### Density and volume per atom for a set of crystals of space group Fmm2

For 20 crystals of space group Fmm2, density and volume per atom were computed at the PBE level using GPAW 26.7.0 and are summarized in the table. The mean atomic mass column is obtained from composition alone, not from the calculations.

```
crystal,density (g/cm³),mean atomic mass (u),volume per atom (Å³)
Na3VAs2Cl2,2.4,42.6,29.6
Si3Ge,2.9,39.2,22.5
Na2SnI3Br3,3.1,87.2,46.2
Si9GeSn2,3.2,46.9,24.3
Ca2Cd2SbAsI2,3.7,94.4,42.2
Cu3AsP2Cl2,4.0,49.8,20.8
Cs2Ag2I3Cl3,4.3,96.9,37.7
Si2Ge3Sn2C,5.0,65.4,21.8
TiTaAl9Mo,5.0,47.3,15.6
Cs2Au2I5Br,5.2,137.4,43.7
TiTaAl9W,5.8,54.6,15.6
Ni8BiSbAs6,8.3,78.1,15.6
InRh2Ge3,8.7,89.8,17.2
CdRh2Ge3,8.7,89.4,17.0
TaMo3As4,9.6,96.1,16.7
W3Si5Ge,10.1,85.0,14.0
Ga3TlAu2,10.8,134.6,20.7
W3Si2Ge4,11.2,99.8,14.8
W3GeSn5,11.7,135.3,19.2
Ta10Si3Ge3,13.3,132.0,16.4
```

Among the listed crystals, volume per atom is largest for Na2SnI3Br3 (46.2 Å³) and smallest for W3Si5Ge (14.0 Å³). Crystals with a larger volume per atom tend to have a lower density. For Ga3TlAu2 and TiTaAl9Mo the trend does not hold: Ga3TlAu2 has the larger volume per atom (20.7 Å³, 15.6 Å³ for TiTaAl9Mo), and its density of 10.8 g/cm³ is higher than the 5.0 g/cm³ of TiTaAl9Mo. Despite a larger volume per atom, Ga3TlAu2 exceeds TiTaAl9Mo in density. This follows from its heavier atoms, 134.6 u on average against 47.3 u, as density is the ratio of mean atomic mass to volume per atom. Another exception concerns W3GeSn5 and TiTaAl9W. Although W3GeSn5 has the larger volume per atom of the two (19.2 Å³ against 15.6 Å³), the density of W3GeSn5 is higher (11.7 g/cm³ against 5.8 g/cm³). Although W3GeSn5 has the larger volume per atom, it is denser than TiTaAl9W because its atoms are heavier on average (135.3 u against 54.6 u). Density being the mean atomic mass over the volume per atom, the mass difference outweighs the volume difference. The 4 crystals that contain iodine have a mean volume per atom of 42.5 Å³, against 18.9 Å³ for the remainder. Volume per atom is almost the same for Cu3AsP2Cl2 and Ga3TlAu2 (20.8 Å³, 20.7 Å³), whereas their density values are 4.0 g/cm³ and 10.8 g/cm³.